# Crystals of space group P-4m2: mean nearest-neighbour distance and minimum optical phonon frequency

The table below lists the mean nearest-neighbour distance and minimum optical phonon frequency of 14 crystals of space group P-4m2, all calculated with WC in SIESTA 5.4.2.

```
crystal     mean nearest-neighbour distance (Å)  min. optical phonon at Γ (cm⁻¹)
BiVO4                                    2.0648                           −277.7
ZrGeO4                                   1.9661                            −49.2
HgCdSe2                                  2.6633                             25.7
LiAgSnSb2                                2.8081                             29.7
LiInSnSb2                                2.9750                             30.0
LiHgSnSb2                                2.9017                             31.8
Ga3CuP2Te2                               2.4564                             33.3
In2SbAs                                  2.7316                             33.5
AlInSbP                                  2.5549                             44.5
In2SbP                                   2.6587                             45.7
In2AsP                                   2.5928                             55.1
Ni2AsBr                                  2.3120                             81.8
ZnCdO2                                   2.0404                             85.8
B2SbAs                                   2.1587                            152.0
```

Minimum optical phonon frequency and mean nearest-neighbour distance do not appear to be connected in any clear way across these crystals. The minimum optical phonon frequency is highest for B2SbAs (152.0 cm⁻¹) and lowest for BiVO4 (−277.7 cm⁻¹). Phonon frequencies listed as negative are imaginary frequencies written in the usual way, and they show that this form of the structure is not stable.